Take 8 crystals that contain niobium. Their volume per atom and density, as listed below, were obtained from PET-OMAD-S calculations in UPET. The mean atomic mass is not a calculated result. It follows directly from the formula.

```
crystal    structure  volume per atom (Å³)  mean atomic mass (u)  density (g/cm³)
NbAg3Se4       P-43m                28.222                  91.6              5.4
Nb2Cd3Sb4      P-43m                28.284                 112.2              6.6
Ti2NbWSi4       Pmm2                14.751                  60.6              6.8
Zr2Nb4C3       P-3m1                14.685                  65.6              7.4
Nb3V3CN5          Cm                 9.506                  42.8              7.5
NbAs        P6_3/mmc                17.714                  83.9              7.9
HfTaNb2C3        R3m                12.651                  83.0             10.9
Ta4Nb2N3        C2/m                13.136                 105.7             13.4
```

Ta4Nb2N3 has the highest density here, 13.4 g/cm³. NbAg3Se4 has the lowest, 5.4 g/cm³. Now compare the volume per atom with the density. Crystals whose volume per atom is larger mostly have a lower density. This is a tendency, not a strict rule. Compare NbAs with Zr2Nb4C3. The volume per atom is 17.714 Å³ for NbAs and 14.685 Å³ for Zr2Nb4C3. The density is 7.9 g/cm³ for NbAs and 7.4 g/cm³ for Zr2Nb4C3. So here the trend breaks, since the density of NbAs is higher. Here NbAs beats Zr2Nb4C3 in density. Its volume per atom is larger, so that cannot be it. Its atoms are heavier, at 83.9 u on average against 65.6 u. Since density is mean atomic mass over volume per atom, that settles it.